Computed volume per atom, shear modulus and density of selected crystals of space group Fm-3m

For 11 crystals of space group Fm-3m, the volume per atom, shear modulus and density were calculated with PET-OMat-S using UPET 0.3.1, and the results are given below.

```json
[
  {"crystal": "Cu7Au", "volume per atom (Å³)": 12.67, "shear modulus (GPa)": 43, "density (g/cm³)": 10.51},
  {"crystal": "MnFeNi6", "volume per atom (Å³)": 11.15, "shear modulus (GPa)": 93, "density (g/cm³)": 8.62},
  {"crystal": "Fe3Ni", "volume per atom (Å³)": 11.49, "shear modulus (GPa)": 61, "density (g/cm³)": 8.18},
  {"crystal": "NiCu7", "volume per atom (Å³)": 11.62, "shear modulus (GPa)": 56, "density (g/cm³)": 8.99},
  {"crystal": "In2Co6CN", "volume per atom (Å³)": 11.33, "shear modulus (GPa)": 84, "density (g/cm³)": 8.93},
  {"crystal": "Rb2TaCl6", "volume per atom (Å³)": 30.44, "shear modulus (GPa)": 6, "density (g/cm³)": 3.42},
  {"crystal": "Cu6PdPt", "volume per atom (Å³)": 12.80, "shear modulus (GPa)": 58, "density (g/cm³)": 11.07},
  {"crystal": "Lu2Sc6CN", "volume per atom (Å³)": 20.34, "shear modulus (GPa)": 29, "density (g/cm³)": 5.27},
  {"crystal": "Ta3Nb", "volume per atom (Å³)": 18.27, "shear modulus (GPa)": 27, "density (g/cm³)": 14.44},
  {"crystal": "Li6VBr2Cl6", "volume per atom (Å³)": 19.56, "shear modulus (GPa)": 15, "density (g/cm³)": 2.63},
  {"crystal": "GaRu3", "volume per atom (Å³)": 14.19, "shear modulus (GPa)": 56, "density (g/cm³)": 10.91}
]
```

As a tendency, the volume per atom decreases as the shear modulus increases, so crystals with a higher shear modulus mostly show a smaller volume per atom. Cu6PdPt goes against this tendency: its shear modulus is higher than that of NiCu7 (58 GPa against 56 GPa), yet its volume per atom is larger (12.80 Å³ against 11.62 Å³).